For this report, 9 crystals of two elements were studied. Their density, mean nearest-neighbour distance and formation energy, as calculated with PET-OMat-S in UPET, are shown in the table. The mean atomic mass is included for comparison. It is found from the formula rather than from the calculations.

```
crystal,density (g/cm³),mean nearest-neighbour distance (Å),formation energy (eV/atom),mean atomic mass (u)
Cd2Pb (antifluorite),7.78,3.1050,0.170,144.01
CdTe (P3_221),6.17,2.8947,-0.363,120.00
Zr10Ge7 (P-31m),7.06,2.7537,-0.823,83.57
NbV (P2_1/m),7.45,2.6548,0.081,71.92
Y2Zn17 (R-3m),6.99,2.6321,-0.244,67.86
HfNi3 (R-3m),11.47,2.5346,-0.530,88.64
NiCu3 (P4/mmm),9.02,2.5120,0.008,62.33
IrSi2 (fluorite),8.79,2.4792,-0.507,82.80
Fe2B (I4/mcm),7.51,2.1454,-0.307,40.83
```

The mean nearest-neighbour distance and the formation energy do not seem to be related in any clear way for these crystals. The formation energy of NiCu3 is 0.008 eV/atom and that of IrSi2 is −0.507 eV/atom, a clear difference, even though their mean nearest-neighbour distance is nearly the same (2.5120 Å and 2.4792 Å).